**Crystals of the Cu3Au type: lattice parameter a, formation energy and transverse speed of sound**

This table gives calculated lattice parameter a, formation energy and transverse speed of sound of 9 crystals of the Cu3Au type. The calculations were done with PBEsol in the unnamed plane-wave code.

```json
[
  {"crystal": "MnCo3", "a (Å)": 3.44, "formation energy (eV/atom)": 0.0151, "transverse speed of sound (km/s)": 4.2},
  {"crystal": "Ni3Pt", "a (Å)": 3.60, "formation energy (eV/atom)": -0.0630, "transverse speed of sound (km/s)": 2.8},
  {"crystal": "CuRu3", "a (Å)": 3.74, "formation energy (eV/atom)": 0.3876, "transverse speed of sound (km/s)": 3.2},
  {"crystal": "VPt3", "a (Å)": 3.87, "formation energy (eV/atom)": -0.4510, "transverse speed of sound (km/s)": 2.6},
  {"crystal": "Al3Cu", "a (Å)": 3.89, "formation energy (eV/atom)": -0.0364, "transverse speed of sound (km/s)": 3.1},
  {"crystal": "NbPt3", "a (Å)": 3.95, "formation energy (eV/atom)": -0.5354, "transverse speed of sound (km/s)": 2.2},
  {"crystal": "TaPt3", "a (Å)": 3.95, "formation energy (eV/atom)": -0.5560, "transverse speed of sound (km/s)": 2.0},
  {"crystal": "Ti3Au", "a (Å)": 4.02, "formation energy (eV/atom)": -0.2760, "transverse speed of sound (km/s)": 1.8},
  {"crystal": "LaGa3", "a (Å)": 4.39, "formation energy (eV/atom)": -0.4902, "transverse speed of sound (km/s)": 2.3}
]
```

The formation energy ranges from -0.5560 eV/atom for TaPt3 to 0.3876 eV/atom for CuRu3. A higher transverse speed of sound tends to come with a higher formation energy. NbPt3 and Ti3Au go against this. NbPt3 has the higher transverse speed of sound (2.2 km/s against 1.8 km/s), yet its formation energy, -0.5354 eV/atom, is lower than that of Ti3Au, -0.2760 eV/atom.